Table: electron affinity, ionisation energy and band gap of films that contain sulfur

This table gives calculated values of the electron affinity, ionisation energy and band gap for 17 films that contain sulfur. All calculations were carried out with HSE06@PBE in GPAW 26.7.0. The geometries come from an earlier relaxation with PBEsol.

```
crystal           crystal structure                    film  electron affinity (eV)  ionisation energy (eV)  band gap (eV)
Li2S(111)              antifluorite                   6.6 Å                   1.033                     5.4           4.35
SrCaS2(110)                       –  8 Å, Ca at the surface                   1.975                     5.4           3.38
Ba2ZrS4(100)                 I4/mmm                   9.9 Å                   2.797                     5.2           2.38
ZnS(11-20)                   P6_3mc                   5.7 Å                   3.093                     7.0           3.88
Zn2TeS(11-20)                  P3m1                   8.1 Å                   3.128                     6.0           2.85
Zn2SeS(11-20)                  P3m1                   5.8 Å                   3.165                     6.8           3.61
ZnCdSeS(11-20)                 P3m1                   4.0 Å                   3.256                     6.8           3.54
Pb3TeSeS(110)                  I4mm                   9.3 Å                   3.482                     4.6           1.11
ZnCd2SeS2(010)                 Imm2                   6.1 Å                   3.575                     6.2           2.58
PbSnS2(10-10)                  R-3m                   4.8 Å                   3.778                     5.2           1.43
MgZn2HgS4(11-20)               P3m1                   7.8 Å                   3.790                     6.8           2.98
AlGaS3(010)                    C2/m                   7.2 Å                   3.890                     6.0           2.11
CdSbS2Br(010)                  C2/m                   7.8 Å                   3.936                     6.6           2.66
SnS(110)                       Pnma                   5.6 Å                   4.141                     5.5           1.33
MgCdS2(110)                  P4/mmm                  15.9 Å                   4.262                     5.4           1.14
Cd3Se2S(010)                   Imm2                  12.7 Å                   4.297                     6.3           2.05
HgS(110)                          –  12 Å, S at the surface                   4.945                     6.1           1.15
```

The electron affinity ranges from 1.033 eV for Li2S(111) to 4.945 eV for HgS(110). There is a general tendency for the band gap to fall as the electron affinity rises: a larger electron affinity mostly goes with a smaller band gap. The trend does not hold everywhere. Compare CdSbS2Br(010) and Pb3TeSeS(110), with an electron affinity of 3.936 eV and 3.482 eV respectively. Although CdSbS2Br(010) has the larger electron affinity, its band gap of 2.66 eV is larger than the 1.11 eV found for Pb3TeSeS(110). PbSnS2(10-10) and MgZn2HgS4(11-20) have nearly the same electron affinity (3.778 eV and 3.790 eV), but clearly different values of band gap: 1.43 eV and 2.98 eV.